The table lists 13 crystals of space group Immm. For each one it gives the bulk modulus, Young's modulus, formation energy and mean nearest-neighbour distance. All values were calculated with PET-MAD-S 1.6 in UPET 0.3.1.

| crystal | bulk modulus (GPa) | Young's modulus (GPa) | formation energy (eV/atom) | mean nearest-neighbour distance (Å) |
|---|---|---|---|---|
| HfTi4N5 | 242.2 | 367.40 | −1.966 | 2.12 |
| TaV2C3 | 237.5 | 331.89 | −0.623 | 2.11 |
| VPt2 | 219.2 | 261.08 | −0.589 | 2.68 |
| Na9SbP2 | 25.2 | 39.25 | −0.458 | 3.01 |
| Cd5Se4S | 67.4 | 81.88 | −0.674 | 2.79 |
| La3Au4Sn4 | 71.6 | 77.65 | −0.787 | 2.93 |
| Ta2NbC3 | 244.0 | 347.88 | −0.728 | 2.22 |
| Zn2Al3 | 67.1 | 77.18 | 0.038 | 2.79 |
| MgHfB4 | 161.9 | 329.61 | −0.631 | 2.03 |
| Ta3V2C5 | 247.3 | 397.20 | −0.666 | 2.16 |
| Nb2VC3 | 253.0 | 392.46 | −0.625 | 2.17 |
| Hg2PbTeSe2 | 49.1 | 50.68 | −0.255 | 2.86 |
| TiTaSi2 | 149.5 | 189.08 | −0.382 | 2.57 |

Compare the bulk modulus and Young's modulus columns. Mostly, where the bulk modulus is higher, the Young's modulus is higher too. Compare VPt2 (bulk modulus 219.2 GPa, Young's modulus 261.08 GPa) with MgHfB4 (bulk modulus 161.9 GPa, Young's modulus 329.61 GPa). VPt2 has the higher bulk modulus, yet the lower Young's modulus.